Calculated effective hole mass, effective electron mass and ionisation energy of sheets that contain tellurium

For each of 7 sheets that contain tellurium, the table gives effective hole mass, effective electron mass and ionisation energy. The values come from calculations with r2SCAN+rVV10, carried out in VASP 6.6.1.

| crystal | form | hole mass (mₑ) | electron mass (mₑ) | ionisation energy (eV) |
|---|---|---|---|---|
| MoTe4Br | single layer | 0.650 | 0.464 | 5.304 |
| Bi2Te3 | 3 layers | 0.446 | 0.096 | 5.240 |
| WMoTe4 | single layer | 0.496 | 0.399 | 4.983 |
| GeBiSbTe4 | single layer | 0.457 | 0.111 | 5.121 |
| GeBi2Te4 | single layer | 0.684 | 0.111 | 5.363 |
| ScInTe3 | 2 layers | 0.237 | 0.317 | 5.426 |
| Sb4Te3Se3 | 2 layers | 0.218 | 0.132 | 5.062 |

Across the table, the effective electron mass ranges from 0.096 mₑ for Bi2Te3 to 0.464 mₑ for MoTe4Br. Sorting the entries by effective electron mass does not bring the effective hole mass into any clear order. For the 3 entries that contain bismuth, the mean effective electron mass is 0.106 mₑ, compared with 0.328 mₑ for all other entries.